**Sheets that contain phosphorus: electron affinity and minimum direct gap**

VASP 6.6.1 was used with r2SCAN+D3(BJ) for all entries. The table holds electron affinity and minimum direct gap. It covers 6 sheets that contain phosphorus. These calculations used fixed structures. They had been relaxed earlier with PBE+D3(BJ).

<table>
<tr><th>crystal</th><th>form</th><th>electron affinity (eV)</th><th>minimum direct gap (eV)</th></tr>
<tr><td>SiP2</td><td>2 layers</td><td>4.158</td><td>1.245</td></tr>
<tr><td>Ge2AsP</td><td>single layer</td><td>3.790</td><td>1.903</td></tr>
<tr><td>AlB3P2N2</td><td>single layer</td><td>3.520</td><td>2.608</td></tr>
<tr><td>P2Se3</td><td>3 layers</td><td>3.686</td><td>1.948</td></tr>
<tr><td>AsP</td><td>2 layers</td><td>4.130</td><td>0.428</td></tr>
<tr><td>ZnPS3</td><td>3 layers</td><td>3.645</td><td>2.797</td></tr>
</table>

A larger minimum direct gap mostly goes with a smaller electron affinity. The link is not strict. An exception is SiP2 compared with AsP. Its minimum direct gap is larger: 1.245 eV versus 0.428 eV. Its electron affinity is larger: 4.158 eV versus 4.130 eV. SiP2 has the largest electron affinity in the table, at 4.158 eV. AlB3P2N2 has the smallest, at 3.520 eV.